Crystals of three elements, calculated effective electron mass and minimum direct gap

We calculated the effective electron mass and minimum direct gap of 8 crystals of three elements with LDA, using SIESTA. The results are collected in the table.

<table>
<tr><th>crystal</th><th>structure</th><th>electron mass (mₑ)</th><th>minimum direct gap (eV)</th></tr>
<tr><td>ZrHf2S6</td><td>R-3</td><td>0.49</td><td>1.296</td></tr>
<tr><td>Ba3Sn2O7</td><td>I4/mmm</td><td>0.36</td><td>2.161</td></tr>
<tr><td>BaTiO3</td><td>R3m</td><td>0.71</td><td>2.279</td></tr>
<tr><td>Mg3HgO4</td><td>Cm</td><td>0.27</td><td>0.678</td></tr>
<tr><td>GeSn6C5</td><td>P31m</td><td>0.07</td><td>0.345</td></tr>
<tr><td>Mg5HgO6</td><td>P-6m2</td><td>0.25</td><td>0.387</td></tr>
<tr><td>Mg4CdO5</td><td>Immm</td><td>0.33</td><td>2.976</td></tr>
<tr><td>Sc3GaO6</td><td>R3</td><td>1.69</td><td>4.396</td></tr>
</table>

In most cases, the crystals with the larger effective electron mass also showed the larger minimum direct gap. Comparing ZrHf2S6 with Mg4CdO5 gave an exception. ZrHf2S6 had a larger effective electron mass, 0.49 mₑ against 0.33 mₑ, and still a minimum direct gap that was smaller, 1.296 eV against 2.976 eV.